Using VASP with r2SCAN, the distance to the site's neighbours, gap between filled and empty levels and change in volume per atom were computed for 8 point defects in crystals that contain oxygen. The table below summarises the results.

| crystal | crystal structure | defect | mean distance to neighbours (Å) | gap between filled and empty levels (eV) | change in volume (%) |
|---|---|---|---|---|---|
| RbNa2BO3 | Pmmn | Si-doped, cell of 28 atoms | 1.63 | 1.6 | 4.719 |
| SrTiO3 | I4/mcm | Ni-doped, cell of 40 atoms | 1.90 | 0.5 | −1.485 |
| BaSrTi2O6 | P4mm | 16.7% N | 1.97 | 0.0 | 1.471 |
| Al6O | R-3m | 12.5% Cl | 2.71 | 0.0 | −0.373 |
| LaAlO3 | Imma | 12.5% Ca | 2.69 | 0.0 | −0.633 |
| MgO | rock salt | 3.7% F | 2.21 | 0.0 | 2.071 |
| WO3 | P4/nmm | 12.5% Fe | 1.80 | 0.0 | −1.958 |
| Mg4Zn3O7 | R-3m | 16.7% In | 2.41 | 0.0 | 3.174 |

On the whole, where the gap between filled and empty levels was larger, the distance to the site's neighbours was smaller. This tendency did not hold for Ni-doped SrTiO3 and WO3 with 12.5% Fe. Although Ni-doped SrTiO3 had the larger gap between filled and empty levels (0.5 eV against 0.0 eV), its distance to the site's neighbours of 1.90 Å was larger than the 1.80 Å of WO3 with 12.5% Fe.